Calculated quantities: defect formation energy and maximum shift of a host atom. Set: 17 point defects in crystals that contain tungsten. Method: r2SCAN+D3(BJ). Program: VASP 6.6.1.

```json
[
  {"crystal": "WS2", "crystal structure": "P6_3/mmc", "defect": "S-on-W antisite, cell of 24 atoms", "defect formation energy (eV)": 7.6, "max. shift of a host atom (Å)": 0.07},
  {"crystal": "TaW3S8", "crystal structure": "Pmm2", "defect": "W vacancy (site 3 of 3), cell of 23 atoms", "defect formation energy (eV)": 6.6, "max. shift of a host atom (Å)": 0.10},
  {"crystal": "W2Mo2Se3S5", "crystal structure": "P3m1", "defect": "W vacancy (site 1 of 2), cell of 35 atoms", "defect formation energy (eV)": 6.4, "max. shift of a host atom (Å)": 0.15},
  {"crystal": "W2SeS3", "crystal structure": "R3m", "defect": "W vacancy (next to 3 S and 3 Se), cell of 23 atoms", "defect formation energy (eV)": 5.6, "max. shift of a host atom (Å)": 0.14},
  {"crystal": "W3MoSe7S", "crystal structure": "P3m1", "defect": "W vacancy (site 1 of 3), cell of 35 atoms", "defect formation energy (eV)": 5.1, "max. shift of a host atom (Å)": 0.04},
  {"crystal": "ReWMo2S8", "crystal structure": "Pmm2", "defect": "S-on-Mo antisite (site 1 of 2), cell of 24 atoms", "defect formation energy (eV)": 4.9, "max. shift of a host atom (Å)": 0.12},
  {"crystal": "NbWSe2S2", "crystal structure": "P-6m2", "defect": "W vacancy, cell of 23 atoms", "defect formation energy (eV)": 4.9, "max. shift of a host atom (Å)": 0.10},
  {"crystal": "NbWS4", "crystal structure": "Pmma", "defect": "W vacancy, cell of 23 atoms", "defect formation energy (eV)": 4.8, "max. shift of a host atom (Å)": 0.66},
  {"crystal": "TaWSe2S2", "crystal structure": "P-6m2", "defect": "Se vacancy, cell of 23 atoms", "defect formation energy (eV)": 3.4, "max. shift of a host atom (Å)": 0.09},
  {"crystal": "W2TeSe2S", "crystal structure": "P3m1", "defect": "W vacancy (next to 3 Se and 3 Te), cell of 23 atoms", "defect formation energy (eV)": 3.2, "max. shift of a host atom (Å)": 0.36},
  {"crystal": "NbW3Te8", "crystal structure": "Pm", "defect": "Te vacancy (site 3 of 8), cell of 23 atoms", "defect formation energy (eV)": 3.0, "max. shift of a host atom (Å)": 0.22},
  {"crystal": "NbW3Se8", "crystal structure": "Pmm2", "defect": "Se vacancy (site 2 of 4), cell of 23 atoms", "defect formation energy (eV)": 3.0, "max. shift of a host atom (Å)": 0.26},
  {"crystal": "W3MoTe4S4", "crystal structure": "Pm", "defect": "S vacancy (site 1 of 4), cell of 23 atoms", "defect formation energy (eV)": 2.4, "max. shift of a host atom (Å)": 0.17},
  {"crystal": "NbWSe3S", "crystal structure": "P3m1", "defect": "Se-on-S antisite, cell of 24 atoms", "defect formation energy (eV)": 0.4, "max. shift of a host atom (Å)": 0.09},
  {"crystal": "TaWSe3S", "crystal structure": "P3m1", "defect": "Se-on-S antisite, cell of 24 atoms", "defect formation energy (eV)": 0.4, "max. shift of a host atom (Å)": 0.03},
  {"crystal": "ZrWMo2S8", "crystal structure": "Pmm2", "defect": "W-on-Mo antisite (site 2 of 2), cell of 24 atoms", "defect formation energy (eV)": 0.2, "max. shift of a host atom (Å)": 0.01},
  {"crystal": "NbW2MoSe8", "crystal structure": "P-6m2", "defect": "Nb-on-W antisite, cell of 36 atoms", "defect formation energy (eV)": -1.1, "max. shift of a host atom (Å)": 0.04}
]
```

The largest value of maximum shift of a host atom is found for the W vacancy in NbWS4, the smallest for the W-on-Mo antisite in ZrWMo2S8. The two values are 0.66 Å and 0.01 Å. Sorting the entries by defect formation energy does not produce any recognizable order in maximum shift of a host atom.